**Electron affinity, minimum direct gap and ionisation energy of films that contain hafnium**

The table lists the electron affinity, minimum direct gap and ionisation energy of 6 films that contain hafnium, all calculated with rSCAN in VASP 6.6.1. Before these calculations, the crystal structures had been relaxed with r2SCAN.

| crystal | crystal structure | film | electron affinity (eV) | minimum direct gap (eV) | ionisation energy (eV) |
|---|---|---|---|---|---|
| HfSnO4(100) | Cmmm | 10.1 Å | 6.02 | 1.7 | 7.6 |
| HfO2(100) | Pca2_1 | 10.4 Å | 2.84 | 4.6 | 7.5 |
| HfSiO4(010) | Cmmm | 9.8 Å | 5.46 | 1.7 | 7.1 |
| HfTiO4(010) | P2_12_12 | 7.6 Å | 3.93 | 2.9 | 6.8 |
| MgHf2O5(001) | Cmcm | 10.4 Å | 1.58 | 4.3 | 5.7 |
| K4HfCS6(010) | Imm2 | 17.0 Å | 2.90 | 2.0 | 4.8 |

Crystals with a larger electron affinity tend to have a smaller minimum direct gap. HfO2(100) and MgHf2O5(001) run against this trend: HfO2(100) has the larger electron affinity (2.84 eV against 1.58 eV), yet its minimum direct gap is larger, 4.6 eV against 4.3 eV.